**Calculated mean nearest-neighbour distance, surface energy and minimum direct gap for films that contain cadmium**

We look at 10 films that contain cadmium in this table. The mean nearest-neighbour distance, surface energy and minimum direct gap were calculated with PBEsol, using SIESTA 5.4.2.

| crystal | crystal structure | film | mean nearest-neighbour distance (Å) | surface energy (J/m²) | minimum direct gap (eV) |
|---|---|---|---|---|---|
| CdF2(110) | fluorite | 3.9 Å | 2.235 | 0.6 | 3.3 |
| MgCdS2(11-20) | P3m1 | 4.1 Å | 2.416 | 0.5 | 3.1 |
| CdSb(001) | Pbca | 8.7 Å | 2.804 | 0.3 | 0.8 |
| CdPdO2(110) | Pmna | 3.5 Å | 1.998 | 1.1 | 0.8 |
| ZnCdO2(11-20) | R3m | 6.7 Å | 1.966 | 0.9 | 1.0 |
| MgCd2O3(10-10) | P-3m1 | 5.6 Å | 2.068 | 1.6 | 0.9 |
| MgCdSe2(11-20) | P3m1 | 6.5 Å | 2.573 | 0.4 | 2.3 |
| Cd2TeSe(100) | P4/nmm | 4.2 Å | 2.699 | 0.4 | 0.7 |
| CdS(110) | zinc blende | 12.5 Å | 2.497 | 0.5 | 1.6 |
| CdHgS2(11-20) | R3m | 4.1 Å | 2.462 | 0.4 | 1.9 |

Of all crystals here, CdF2(110) has the largest minimum direct gap: 3.3 eV. Cd2TeSe(100) has the smallest minimum direct gap: 0.7 eV. In this table, the mean nearest-neighbour distance and the minimum direct gap show no clear relation. Among the crystals that contain oxygen, 3 in all, the mean minimum direct gap is 0.9 eV. Among the others it is 2.0 eV.